# Crystals of space group Pa-3 that contain selenium, calculated density, lattice parameter a and formation energy

The density, lattice parameter a and formation energy given here for 8 crystals of space group Pa-3 that contain selenium were calculated, with PBE+D3(BJ) as the method and GPAW as the code. Unlike the other columns, the mean atomic mass is simply worked out from the formula.

| crystal | density (g/cm³) | a (Å) | mean atomic mass (u) | formation energy (eV/atom) |
|---|---|---|---|---|
| VSe2 | 6.0 | 6.146 | 70 | -0.5111 |
| FeSe2 | 7.6 | 5.723 | 71 | -0.4318 |
| ZnSe2 | 6.1 | 6.255 | 74 | -0.3488 |
| ZrSe2 | 5.8 | 6.572 | 83 | -1.0747 |
| RhSe2 | 7.9 | 6.025 | 87 | -0.4323 |
| SnSe2 | 6.2 | 6.680 | 92 | -0.1725 |
| HfSe2 | 8.0 | 6.541 | 112 | -1.0454 |
| BiSe2 | 7.1 | 6.993 | 122 | -0.1001 |

Of all entries, BiSe2 has the largest lattice parameter a (6.993 Å), while FeSe2 has the smallest (5.723 Å). As a rule, the mean atomic mass tends to be higher where the lattice parameter a is larger. Against the tendency, the mean atomic mass of ZnSe2 is lower than that of RhSe2 (74 u against 87 u), even though ZnSe2 has the larger lattice parameter a (6.255 Å against 6.025 Å).